Calculated minimum direct gaps for 19 crystals of two elements. Method WC, program FLEUR MaX-R8.1. Structures relaxed beforehand with PBE. Mean atomic mass: taken from the formula, not computed.

\begin{tabular}{lrrr}
\hline
crystal & structure & minimum direct gap (eV) & mean atomic mass (u) \\
\hline
FeSi & P2\_13 & 0.171 & 42 \\
RuSi & P2\_13 & 0.320 & 65 \\
Mg3Sb2 & Pn-3m & 0.425 & 63 \\
ScN & P6\_3/mmc & 1.106 & 29 \\
Si5Ge & P3m1 & 1.285 & 36 \\
ZnS & NiAs type & 1.400 & 49 \\
BaO & rock salt & 2.071 & 77 \\
AgI & rock salt & 2.118 & 117 \\
MnF2 & rutile & 2.186 & 31 \\
MgSe & P6\_3mc & 2.389 & 52 \\
Ga2O3 & R-3c & 2.525 & 37 \\
Ta2O5 & Cmmm & 2.752 & 63 \\
AlN & P6\_3/mmc & 3.145 & 20 \\
BP & zinc blende & 3.383 & 21 \\
Y2O3 & R-3c & 4.491 & 45 \\
HfO2 & I4\_1/amd & 4.579 & 70 \\
Al2O3 & C2/m & 4.633 & 20 \\
KCl & rock salt & 5.002 & 37 \\
RbF & CsCl type & 5.751 & 52 \\
\hline
\end{tabular}

Range of minimum direct gap: from 0.171 eV for FeSi to 5.751 eV for RbF. The table gives no clear link between minimum direct gap and mean atomic mass.